### Computed density and volume per atom of crystals that contain titanium

Tabulated are calculated density and volume per atom (r2SCAN+D3(BJ), VASP 6.6.1) for 11 crystals that contain titanium. The column of mean atomic mass follows directly from each formula.

```
crystal    structure  density (g/cm³)  volume per atom (Å³)  mean atomic mass (u)
TiO2        I4_1/amd              3.7                 11.92                    27
TiO        CsCl type              5.9                  8.95                    32
TiO        NiAs type              5.6                  9.51                    32
Ti2O       CdI2 type              5.2                 11.98                    37
TiS2       CdI2 type              3.2                 19.07                    37
TiAl       CsCl type              4.0                 15.71                    37
TiAl         WC type              3.8                 16.21                    37
BaTiO3           R3m              6.0                 12.96                    47
TiAs     zinc blende              4.4                 23.29                    61
TiCd          P4/nmm              7.2                 18.41                    80
TiTe2      CdI2 type              6.2                 27.03                   101
```

Among these crystals, TiTe2 shows the largest volume per atom and TiO (CsCl type) the smallest, with 27.03 Å³ and 8.95 Å³. A larger volume per atom tends to go with a higher mean atomic mass. One departure: TiS2 exceeds BaTiO3 in volume per atom (19.07 Å³ against 12.96 Å³), while its mean atomic mass of 37 u is lower than the 47 u of BaTiO3.